## Density, Debye temperature and maximum zone-centre phonon frequency without LO shift for crystals that contain tantalum

The table below lists the density, Debye temperature and maximum zone-centre phonon frequency without LO shift of 15 crystals that contain tantalum, calculated at the MACE-MPA-0 level with MACE. Whether each of these crystals can actually be prepared is not shown by such calculations, and some of them are purely hypothetical.

| crystal | density (g/cm³) | elastic Debye temperature (K) | max. phonon at Γ, no LO shift (cm⁻¹) |
|---|---|---|---|
| Ta5WN6 (C2/m) | 15.13 | 488.9 | 484 |
| Ta2NbV2CrC4 (Pm) | 9.61 | 524.1 | 680 |
| YTaNbInO8 (P2) | 6.50 | 380.4 | 770 |
| TaNb2Al9 (Immm) | 5.48 | 609.6 | 371 |
| Zr2TaAlW4 (P4/mmm) | 13.28 | 229.4 | 238 |
| Ta2VWC2 (P3m1) | 13.33 | 435.5 | 604 |
| MgTaZnRe (F-43m) | 11.99 | 267.8 | 305 |
| K2TaI6 (Fm-3m) | 4.48 | 109.8 | 150 |
| TaNbCu2O6 (R-3) | 7.19 | 445.6 | 771 |
| TaAg3 (Cu3Au type) | 11.54 | 216.4 | 134 |
| TiTa2Co8Mo (P3m1) | 10.79 | 373.6 | 324 |
| TaGaO4 (Pmc2_1) | 6.89 | 358.5 | 756 |
| LiTa2AgS6 (Cmmm) | 5.37 | 229.5 | 390 |
| Ta3Nb3Zn4 (Amm2) | 10.76 | 271.6 | 271 |
| Ta2VN3 (P3) | 11.73 | 430.0 | 576 |

For Debye temperature, the extremes are TaNb2Al9 at 609.6 K and K2TaI6 at 109.8 K, the former being the highest and the latter the lowest in the table. A higher maximum zone-centre phonon frequency without LO shift tends to go with a higher Debye temperature, although not in every case. This does not hold for every pair. YTaNbInO8 has the higher maximum zone-centre phonon frequency without LO shift (770 cm⁻¹ against 371 cm⁻¹ for TaNb2Al9), yet its Debye temperature is lower: 380.4 K against 609.6 K. The 5 crystals that contain niobium have a mean Debye temperature of 446.3 K, against 313.9 K for the remainder.